Films that contain germanium: calculated surface energy, work function, density of states near the Fermi level and mean nearest-neighbour distance

The table lists the surface energy, work function, density of states near the Fermi level and mean nearest-neighbour distance of 16 films that contain germanium. We calculate all values with PBE in GPAW 26.7.0.

```
crystal          crystal structure    film  surface energy (J/m²)  work function (eV)  DOS within 0.2 eV of the Fermi level (states/eV per atom)  mean nearest-neighbour distance (Å)
Hf3Ge2(100)                 P4/mbm   7.2 Å                    2.1                3.89                                                        1.1                               2.7202
ScVGe4(110)                   F222   8.8 Å                    1.1                4.05                                                        0.7                               2.5748
ZrNiGe2(100)                Pmn2_1   3.9 Å                    1.2                4.44                                                        0.6                               2.5131
Co2SiGe(100)                  C2/m  17.3 Å                    1.7                4.47                                                        0.6                               2.3307
W2MoSi3Ge3(010)                 Cm   9.3 Å                    1.9                4.39                                                        0.6                               2.5677
WSiGe(100)                    I4mm   8.2 Å                    2.2                4.83                                                        0.6                               2.5979
TiVGe4(110)                   F222   4.3 Å                    0.9                4.47                                                        0.5                               2.5915
Zr2SiGe(010)                P2_1/m   7.7 Å                    1.6                3.53                                                        0.5                               2.6037
NiGe(100)                     Pnma  10.8 Å                    1.7                4.63                                                        0.5                               2.3726
Ni2SiGe(010)                Pmn2_1  16.0 Å                    1.7                4.64                                                        0.5                               2.3266
SrAlGe(11-20)                P-6m2  10.8 Å                    0.7                3.73                                                        0.4                               2.8042
Si2Ge3Pb(100)                I-4m2   6.2 Å                    0.7                4.34                                                        0.4                               2.5578
CaBe2Ge2(100)               P4/nmm   6.0 Å                    0.9                4.15                                                        0.4                               2.4899
Ge3Sn4(001)                   C2/m   6.2 Å                    0.3                4.06                                                        0.4                               2.8522
Pt4SiGe(010)                  C2/m   6.0 Å                    1.3                4.93                                                        0.3                               2.4385
CrGeTe2(001)                  Pnnm   4.1 Å                    0.2                4.27                                                        0.3                               2.7456
```

The work function and the mean nearest-neighbour distance run in opposite directions: where the work function is larger, the mean nearest-neighbour distance is usually smaller. Compared with CaBe2Ge2(100), WSiGe(100) has a larger work function (4.83 eV against 4.15 eV), yet a larger mean nearest-neighbour distance (2.5979 Å against 2.4899 Å), contrary to the trend. With 4.93 eV, Pt4SiGe(010) reaches the largest work function of the set. Zr2SiGe(010) marks the other end with 3.53 eV.